# Computed ionisation energy and band gap in films that contain tellurium

Shown below are 13 films that contain tellurium with their ionisation energy and band gap. All values were calculated with r2SCAN using the unnamed code.

```
crystal	crystal structure	film	ionisation energy (eV)	band gap (eV)
Zn6Cd2TeS7(11-20)	–	8 Å, Te at the surface	6.240	2.74
Zn4HgTe2Se3(11-20)	R3m	4.2 Å	5.775	2.49
ZnBe3Te2S2(11-20)	R3m	9.6 Å	5.604	2.18
Mg2CdHgTe4(11-20)	P3m1	11.4 Å	5.567	1.76
Hg3TeS2(11-20)	P3m1	4.4 Å	5.538	1.50
ZnCd2Hg3Te3S3(010)	Cm	19.5 Å	5.437	0.45
Cd2Hg2Te3Se(11-20)	R3m	11.6 Å	5.363	0.91
ZnHg2Te3(010)	Imm2	6.7 Å	5.197	1.30
ZnTe(11-20)	P6_422	11.4 Å	5.029	0.75
AuSbTe(110)	C2/c	8.4 Å	5.019	0.75
Ga10Hg5Te4Se6(010)	–	9 Å, Te at the surface	4.911	0.79
SnPbTeS(11-20)	R3m	6.6 Å	4.515	0.57
GeSn4Te5(100)	I4	4.9 Å	4.481	0.57
```

There is a tendency for a higher ionisation energy to go with a larger band gap. One counterexample is ZnCd2Hg3Te3S3(010), whose ionisation energy of 5.437 eV is higher than that of Ga10Hg5Te4Se6(010) (4.911 eV), although its band gap, 0.45 eV, is smaller than the 0.79 eV of Ga10Hg5Te4Se6(010). Of the crystals listed, 4 contain cadmium. Their mean ionisation energy is 5.652 eV, while that of the others is 5.119 eV. Among these crystals, the ionisation energy is highest for Zn6Cd2TeS7(11-20) and lowest for GeSn4Te5(100), at 6.240 eV and 4.481 eV respectively.